### Calculated change in volume per atom, density of states near the Fermi level and distance to the site's neighbours for point defects in crystals that contain tin

Calculations with PBEsol in VASP 6.6.1 provide the change in volume per atom, density of states near the Fermi level and distance to the site's neighbours of the 13 point defects in crystals that contain tin compiled below.

```
crystal,crystal structure,defect,change in volume (%),DOS within 0.4 eV of the Fermi level (states/eV per atom),mean distance to neighbours (Å)
Si4GeSn3,R3m,6.25% Al,0.5,0.11,2.6096
Si2Ge5Sn3,R3m,6.67% As,0.6,0.14,2.5570
KInSn,half-Heusler,"Pb-doped, cell of 24 atoms",1.6,0.17,3.2303
CdSnSb2,R3m,"Ga-doped, cell of 28 atoms",-1.0,0.22,2.6569
Sn,P6_3/mmc,"P-doped, cell of 36 atoms",-1.3,0.22,2.6548
Si5Sn3,P3m1,20% Al,2.9,0.23,2.5187
Rh6Sn5B2,P-62m,"C-doped, cell of 26 atoms",-0.1,0.32,2.1111
GeSn,I-4m2,"25% As, +1.5% biaxial strain in the (001) plane",1.6,0.33,2.7141
InAg2Sn,P4/mmm,12.5% Al,-1.3,0.33,2.9581
NiAg2Sn,P4/nmm,6.25% Cd,0.7,0.43,2.9032
Nb2SnC,P6_3/mmc,"O-doped, cell of 32 atoms",-0.1,0.50,2.1996
TiCo2Sn,Heusler,12.5% Ni,0.1,0.63,2.6000
MnNi2Sn,Heusler,25% In,0.1,0.66,2.5992
```

Averaged over the 3 crystals that contain silicon, the change in volume per atom is 1.3 %. For the remaining crystals, the mean is 0.0 %. The density of states near the Fermi level shows no systematic dependence on the change in volume per atom among these crystals.